For 11 crystals that contain aluminium we ran PW91 calculations in ABINIT. The table shows the resulting mean nearest-neighbour distance, band gap and density. The mean atomic mass column is not computed by the method. It is fixed by the formula of each crystal.

| crystal | mean nearest-neighbour distance (Å) | band gap (eV) | density (g/cm³) | mean atomic mass (u) |
|---|---|---|---|---|
| NbAl3 (I4/mmm) | 2.7262 | 0.000 | 4.5 | 43.46 |
| YAl2GaN4 (P3m1) | 1.9630 | 1.846 | 4.4 | 33.58 |
| GaAlP2 (P-4m2) | 2.3823 | 1.641 | 3.2 | 39.66 |
| AlIn2N3 (Immm) | 2.1832 | 0.687 | 7.1 | 49.77 |
| Al4AsP3 (Amm2) | 2.3945 | 1.381 | 2.7 | 34.47 |
| NbAlO4 (P-4m2) | 1.9100 | 2.197 | 5.1 | 30.65 |
| AlAgTe2 (P-3m1) | 2.8978 | 0.000 | 6.4 | 97.51 |
| Sc2AlN3 (Immm) | 2.1393 | 0.533 | 4.2 | 26.49 |
| ScAl2GaN4 (P3m1) | 1.9429 | 2.831 | 3.9 | 28.08 |
| Al2GaInN4 (P3m1) | 1.9481 | 1.089 | 5.0 | 36.82 |
| Al3AsP2 (P3m1) | 2.3990 | 1.404 | 2.8 | 36.30 |

- The largest mean nearest-neighbour distance in the table belongs to AlAgTe2 (2.8978 Å). The smallest mean nearest-neighbour distance belongs to NbAlO4 (1.9100 Å).
- If you compare pairs of crystals, the one with the larger band gap mostly has the smaller mean nearest-neighbour distance.
- Not every pair follows this. For Al3AsP2 the band gap is 1.404 eV and the mean nearest-neighbour distance is 2.3990 Å. For Sc2AlN3 they are 0.533 eV and 2.1393 Å. So the larger band gap here comes with the larger mean nearest-neighbour distance.
- Another exception is GaAlP2: it has a larger band gap than Al2GaInN4 (1.641 eV versus 1.089 eV), but its mean nearest-neighbour distance is larger (2.3823 Å versus 1.9481 Å).

Band gaps calculated with PW91 are usually smaller than measured ones.